### Calculated density and lattice parameter a, crystals of space group P6_3mc that contain phosphorus

Below are density and lattice parameter a for 7 crystals of space group P6_3mc that contain phosphorus. All numbers come from our own PET-MAD-S 1.6 calculations in UPET 0.3.1.

| crystal | density (g/cm³) | a (Å) |
|---|---|---|
| Ga3As2P | 4.9 | 3.944 |
| LiAlPCl | 1.8 | 4.129 |
| LiAlPBr | 2.4 | 4.174 |
| LiAlPF | 2.6 | 4.178 |
| LiAlPI | 3.0 | 4.268 |
| NaMgP | 1.7 | 4.292 |
| SrIn2SbP | 5.2 | 4.320 |

Among these crystals, SrIn2SbP shows the largest lattice parameter a (4.320 Å), while Ga3As2P shows the smallest (3.944 Å). The density and the lattice parameter a vary here without any clear connection.